Calculated values of the density of states near the Fermi level, formation energy and mean nearest-neighbour distance follow for 8 crystals that contain silicon. The method is vdW-DF3-opt2, and the program is Quantum ESPRESSO 7.5.

| crystal | DOS within 0.2 eV of the Fermi level (states/eV per atom) | formation energy (eV/atom) | mean nearest-neighbour distance (Å) |
|---|---|---|---|
| ZrHfTa2Si2 (Fmm2) | 0.55 | −0.649 | 2.6622 |
| ZrMoSi (Fmmm) | 0.76 | −0.509 | 2.6170 |
| ZrTa2MoSi2 (Fmm2) | 0.65 | −0.507 | 2.6118 |
| HfMoSi (Fmmm) | 0.74 | −0.483 | 2.6116 |
| PdPtSi (half-Heusler) | 0.47 | −0.645 | 2.4690 |
| PtIrSi (half-Heusler) | 0.30 | −0.636 | 2.4477 |
| TiNb2SiC4 (P3m1) | 0.49 | −0.042 | 1.9998 |
| WSiC2 (Pmc2_1) | 0.31 | 0.304 | 1.9175 |

In most cases, a crystal whose mean nearest-neighbour distance is larger also has a higher density of states near the Fermi level. ZrHfTa2Si2 and HfMoSi run against this tendency. ZrHfTa2Si2 has the larger mean nearest-neighbour distance, 2.6622 Å against 2.6116 Å, but its density of states near the Fermi level, 0.55 states/eV per atom, is lower than the 0.74 states/eV per atom of HfMoSi.

Highest value of density of states near the Fermi level: ZrMoSi, 0.76 states/eV per atom. Lowest value: PtIrSi, 0.30 states/eV per atom. For the 3 crystals that contain molybdenum, the density of states near the Fermi level averages 0.72 states/eV per atom, compared with 0.42 states/eV per atom for all others.